Unnamed-code calculations with PBEsol give the work function and mean nearest-neighbour distance listed here for 7 films with (11-20) faces.

<table>
<tr><th>crystal</th><th>crystal structure</th><th>film</th><th>work function (eV)</th><th>mean nearest-neighbour distance (Å)</th></tr>
<tr><td>TaNbC(11-20)</td><td>–</td><td>9 Å, Ta at the surface</td><td>3.56</td><td>2.1216</td></tr>
<tr><td>Ta2BP(11-20)</td><td>–</td><td>8 Å, B at the surface</td><td>4.48</td><td>2.2691</td></tr>
<tr><td>Ta7Ge2C5(11-20)</td><td>–</td><td>11 Å, Ge at the surface</td><td>4.83</td><td>2.2790</td></tr>
<tr><td>WSi2(11-20)</td><td>P6_222</td><td>3.1 Å</td><td>4.67</td><td>2.3993</td></tr>
<tr><td>TaPbSe2(11-20)</td><td>P-6m2</td><td>8.5 Å</td><td>4.16</td><td>2.6380</td></tr>
<tr><td>AuPt(11-20)</td><td>WC type</td><td>12.5 Å</td><td>5.28</td><td>2.6909</td></tr>
<tr><td>ThY2Cd6(11-20)</td><td>–</td><td>8 Å, Y at the surface</td><td>4.02</td><td>3.0281</td></tr>
</table>

Between the work function and the mean nearest-neighbour distance of these crystals no clear connection appears. AuPt(11-20) has the largest work function in the table, 5.28 eV, and TaNbC(11-20) the smallest, 3.56 eV.